This memo collects calculated net spin moment per atom and surface energy for 6 films that contain sulfur. The calculations were run with PBEsol in VASP.

| crystal | crystal structure | film | net moment per atom (μB) | surface energy (J/m²) |
|---|---|---|---|---|
| CeBiS2O(100) | P4/nmm | 6.0 Å | 0.08 | 0.79 |
| SmS(001) | rock salt | 5.7 Å | 2.98 | 0.65 |
| KMnCuS2(100) | I-4m2 | 7.8 Å | 1.00 | 0.52 |
| CoS2(001) | Pa-3 | 10.8 Å | 0.00 | 0.52 |
| V4GaS8(001) | F-43m | 9.6 Å | 0.23 | 0.39 |
| MnHgSeS(11-20) | P3m1 | 4.1 Å | 1.25 | 0.29 |

In this table, the surface energy and the net spin moment per atom show no clear relation to each other. Of the crystals in the table, CeBiS2O(100) has the highest surface energy, at 0.79 J/m², and MnHgSeS(11-20) has the lowest, at 0.29 J/m².